# Table of density, volume per atom and minimum direct gap for crystals that contain nitrogen

For 12 crystals that contain nitrogen, the density, volume per atom and minimum direct gap were calculated with optPBE-vdW using VASP. The results are given in the table below. The mean atomic mass in the table was obtained from the chemical formula and was not a result of the calculations.

| crystal | structure | mean atomic mass (u) | density (g/cm³) | volume per atom (Å³) | minimum direct gap (eV) |
|---|---|---|---|---|---|
| Au2C2SN2O | Pm | 61.8 | 5.34 | 19.2 | 1.972 |
| Ag2C2SN2O | Pm | 39.5 | 3.57 | 18.4 | 2.332 |
| CuCSN | P6_3mc | 30.4 | 2.85 | 17.7 | 2.264 |
| CuCSN | R3m | 30.4 | 2.85 | 17.7 | 2.533 |
| CdCN2 | R-3m | 38.1 | 4.60 | 13.8 | 2.302 |
| ZnCd2C3N6 | C2/m | 34.2 | 4.43 | 12.8 | 2.368 |
| SiBPN4 | R3 | 18.0 | 2.50 | 12.0 | 4.620 |
| Zn2GaPN4 | I-4 | 35.9 | 5.42 | 11.0 | 2.783 |
| Mg2TaN3 | C2/m | 45.3 | 7.09 | 10.6 | 1.536 |
| H3C8NOF2 | P2_1/c | 11.1 | 1.79 | 10.3 | 0.959 |
| H9C14NO | P2_1/c | 8.3 | 1.43 | 9.6 | 0.560 |
| BN | wurtzite | 12.4 | 3.42 | 6.0 | 8.315 |

The data gave no indication that the minimum direct gap and the density were related. For the 8 crystals that contain carbon, the minimum direct gap averaged 1.911 eV. The other crystals averaged 4.313 eV.